### Formation energy and mean nearest-neighbour distance of selected crystals of space group P2/m

The table below lists formation energy and mean nearest-neighbour distance for 9 crystals of space group P2/m, calculated with PBEsol in Quantum ESPRESSO 7.5. Keep in mind that a calculation like this says nothing about whether each crystal can actually be made, and some are purely hypothetical.

```
crystal	formation energy (eV/atom)	mean nearest-neighbour distance (Å)
ScAlCu2O4	-2.226	1.869
Hf3SiO8	-3.301	1.949
Ti6CN5	-1.820	2.102
Sc2AlInN4	-1.256	2.176
YScGaInN4	-0.903	2.209
Y6ScInN8	-1.632	2.371
NiPdSe4	-0.318	2.406
La4H2N3F	-1.574	2.433
Ti3Ta2Ru5	-0.581	2.655
```

Of all entries, NiPdSe4 has the highest formation energy, at -0.318 eV/atom. Hf3SiO8 has the lowest, at -3.301 eV/atom. Mean nearest-neighbour distance tends to follow formation energy: the entries with a higher formation energy mostly show a larger mean nearest-neighbour distance.

Sc2AlInN4 goes against this: its formation energy is higher than that of Y6ScInN8 (-1.256 eV/atom against -1.632 eV/atom), yet its mean nearest-neighbour distance is smaller (2.176 Å against 2.371 Å). YScGaInN4 and La4H2N3F are another exception: YScGaInN4 has the higher formation energy (-0.903 eV/atom against -1.574 eV/atom), yet its mean nearest-neighbour distance is smaller (2.209 Å against 2.433 Å).